The table below lists the band gaps of 10 crystals with the zinc-blende structure, which I calculated with LDA in Elk 10.4.9. The structures were not relaxed in these runs, as that had already been done with PBE. The mean atomic mass was not a result of the calculations but followed from the formula.

```
crystal	band gap (eV)	mean atomic mass (u)
GaN	1.6	41.9
SiGe	0.5	50.4
InAs	0.0	94.9
InN	0.0	64.4
BN	4.3	12.4
LaAs	1.3	106.9
InP	0.2	72.9
AlN	3.2	20.5
CaS	3.4	36.1
TaGe	0.0	126.8
```

The mean atomic mass and the band gap tended to move in opposite directions: where the mean atomic mass was higher, the band gap was mostly smaller. This did not hold for LaAs compared with InN. With a higher mean atomic mass of 106.9 u against 64.4 u, LaAs still had a larger band gap, 1.3 eV against 0.0 eV.

Down one group, the band gap decreased at each step, as the series BN 4.3 eV, AlN 3.2 eV, GaN 1.6 eV, InN 0.0 eV showed. Averaged over the 3 crystals that contain indium, the band gap was 0.1 eV. For the others the mean was 2.0 eV.